Using PBE in CP2K, we calculated the lattice parameter a and formation energy of 11 crystals of space group I4/mmm that contain molybdenum, and the results are listed below.

```json
[
  {"crystal": "NbMo2", "a (Å)": 3.2106, "formation energy (eV/atom)": -0.108},
  {"crystal": "Al2Mo", "a (Å)": 3.2428, "formation energy (eV/atom)": -0.087},
  {"crystal": "Al3Mo", "a (Å)": 3.8061, "formation energy (eV/atom)": -0.255},
  {"crystal": "W2Mo", "a (Å)": 3.1743, "formation energy (eV/atom)": 0.001},
  {"crystal": "MoSi2", "a (Å)": 3.2186, "formation energy (eV/atom)": -0.438},
  {"crystal": "WMo2", "a (Å)": 3.1693, "formation energy (eV/atom)": 0.002},
  {"crystal": "TiMo2", "a (Å)": 3.1530, "formation energy (eV/atom)": -0.161},
  {"crystal": "TaMo2", "a (Å)": 3.2047, "formation energy (eV/atom)": -0.176},
  {"crystal": "MoC2", "a (Å)": 3.1106, "formation energy (eV/atom)": 0.916},
  {"crystal": "Sr3Mo2O7", "a (Å)": 4.0078, "formation energy (eV/atom)": -2.452},
  {"crystal": "AlFe2Mo", "a (Å)": 4.2186, "formation energy (eV/atom)": -0.172}
]
```

The largest lattice parameter a in the table belongs to AlFe2Mo (4.2186 Å). The smallest lattice parameter a belongs to MoC2 (3.1106 Å). A higher formation energy mostly comes with a smaller lattice parameter a in this table, though not in every case. Exceptions exist. For Al2Mo, the formation energy is −0.087 eV/atom and the lattice parameter a 3.2428 Å, for TaMo2 they are −0.176 eV/atom and 3.2047 Å, so the formation energy of Al2Mo is higher while its lattice parameter a is larger. The same happens with AlFe2Mo and MoSi2: AlFe2Mo has a higher formation energy than MoSi2 (−0.172 eV/atom vs. −0.438 eV/atom) but a larger lattice parameter a (4.2186 Å vs. 3.2186 Å). A mean lattice parameter a of 3.7558 Å applies to the 3 crystals that contain aluminium, against 3.2811 Å for all other entries.